I calculated the refractive index and bulk modulus of 13 crystals that contain caesium with PBEsol in Quantum ESPRESSO, and the table below lists the results.

| crystal | structure | long-wavelength refractive index | bulk modulus (GPa) |
|---|---|---|---|
| Cs2PdC2 | P-3m1 | 2.322 | 33.11 |
| CsF | CsCl type | 1.658 | 31.33 |
| CsRbLiInCl6 | F-43m | 1.776 | 24.03 |
| CsCaBr3 | cubic perovskite | 1.772 | 22.45 |
| CsKSiF6 | F-43m | 1.402 | 19.49 |
| Cs2NiF6 | Fm-3m | 1.543 | 18.34 |
| CsN3 | P4/mmm | 1.647 | 18.15 |
| CsKPdF6 | F-43m | 1.531 | 17.24 |
| Cs2BrCl | Heusler | 1.755 | 16.94 |
| CsRbCl2 | P4/mmm | 1.563 | 15.49 |
| CsRb3I4 | Pm-3m | 1.694 | 10.79 |
| Cs2HgTe2 | Pbam | 2.210 | 10.74 |
| Cs3RbH4 | Pm-3m | 1.789 | 10.61 |

Sorting by the refractive index does not bring the bulk modulus into any recognisable order.